This exercise uses calculated data for 15 zinc-doped crystals. The table gives change in volume per atom and distance to the site's neighbours, obtained with Stillinger-Weber in LAMMPS.

<table>
<tr><th>crystal</th><th>crystal structure</th><th>defect</th><th>change in volume (%)</th><th>mean distance to neighbours (Å)</th></tr>
<tr><td>Cd2HgTe3</td><td>Pm</td><td>Zn-doped, cell of 24 atoms</td><td>-1.467</td><td>2.68</td></tr>
<tr><td>HgCdTe2</td><td>P3m1</td><td>Zn-doped, cell of 36 atoms</td><td>-0.937</td><td>2.68</td></tr>
<tr><td>Cd2HgTe2Se</td><td>P3m1</td><td>Zn-doped, cell of 24 atoms</td><td>-1.505</td><td>2.62</td></tr>
<tr><td>Cd5Te4Se</td><td>R3m</td><td>Zn-doped, cell of 30 atoms</td><td>-1.252</td><td>2.60</td></tr>
<tr><td>Cd2TeSe</td><td>R3m</td><td>Zn-doped, cell of 28 atoms</td><td>-1.371</td><td>2.60</td></tr>
<tr><td>Cd3TeSe2</td><td>P6_3mc</td><td>Zn-doped, cell of 36 atoms</td><td>-1.122</td><td>2.52</td></tr>
<tr><td>HgCdSe2</td><td>P3m1</td><td>Zn-doped, cell of 32 atoms</td><td>-1.180</td><td>2.51</td></tr>
<tr><td>CdSe</td><td>wurtzite</td><td>Zn-doped, cell of 36 atoms</td><td>-1.055</td><td>2.50</td></tr>
<tr><td>Cd4Se3S</td><td>R3m</td><td>Zn-doped, cell of 32 atoms</td><td>-1.302</td><td>2.46</td></tr>
<tr><td>CdHgSeS</td><td>R3m</td><td>Zn-doped, cell of 28 atoms</td><td>-1.337</td><td>2.45</td></tr>
<tr><td>Cd2SeS</td><td>P3m1</td><td>Zn-doped, cell of 36 atoms</td><td>-1.153</td><td>2.45</td></tr>
<tr><td>Cd3Hg2SeS4</td><td>I-4m2</td><td>Zn-doped, cell of 30 atoms</td><td>-1.391</td><td>2.40</td></tr>
<tr><td>Cd3HgS4</td><td>P-43m</td><td>Zn-doped, cell of 32 atoms</td><td>-1.418</td><td>2.40</td></tr>
<tr><td>CdHgS2</td><td>R3m</td><td>Zn-doped, cell of 28 atoms</td><td>-1.605</td><td>2.39</td></tr>
<tr><td>Cd2HgS3</td><td>P3m1</td><td>Zn-doped, cell of 36 atoms</td><td>-1.282</td><td>2.39</td></tr>
</table>

Plotting the distance to the site's neighbours against the change in volume per atom would give a scattered picture. In this table the two show no clear connection. For Zn-doped HgCdTe2 the change in volume per atom is -0.937 %, the largest value in the table. For Zn-doped CdHgS2 it is -1.605 %, the smallest value.